Computed electron affinity, minimum direct gap and ionisation energy for films with (110) faces

We calculated the electron affinity, minimum direct gap and ionisation energy of 11 films with (110) faces. The method was optB88-vdW. The calculations ran in SIESTA. The crystal structures were relaxed beforehand with PBE.

```
crystal      crystal structure             film  electron affinity (eV)  minimum direct gap (eV)  ionisation energy (eV)
SiGeO4(110)             C222_1           15.2 Å                    4.37                    4.046                   8.397
YNbO4(110)                C2/c           14.4 Å                    2.15                    3.579                   5.600
SiO2(110)                  I-4            6.3 Å                    4.83                    3.499                   8.325
LiGaS2(110)              I-42d            8.0 Å                    3.62                    2.784                   6.396
SiC(110)           zinc blende  7.7 Å, H-capped                    3.12                    2.364                   5.362
MgHfN2(110)              I-42d            5.1 Å                    2.55                    1.268                   3.807
Ca3BN3(110)             P4/mmm            5.1 Å                    1.69                    1.096                   2.764
In2AsP(110)              I-42d            8.6 Å                    4.09                    1.033                   5.128
HgTe(110)          zinc blende            7.1 Å                    4.13                    1.006                   5.137
ScAuGe(110)       half-Heusler            4.4 Å                    3.68                    0.481                   4.084
TiPtSi(110)       half-Heusler           10.4 Å                    3.89                    0.163                   4.055
```

The largest minimum direct gap in the table belongs to SiGeO4(110), at 4.046 eV. The smallest belongs to TiPtSi(110), at 0.163 eV. Crystals with a higher ionisation energy mostly have a larger minimum direct gap as well. Not every pair follows the trend. For HgTe(110), the ionisation energy is 5.137 eV and the minimum direct gap is 1.006 eV. For MgHfN2(110), they are 3.807 eV and 1.268 eV. So HgTe(110) has the higher ionisation energy but the smaller minimum direct gap. Take the 3 crystals that contain oxygen. Their minimum direct gaps average 3.708 eV. The remaining crystals average 1.274 eV.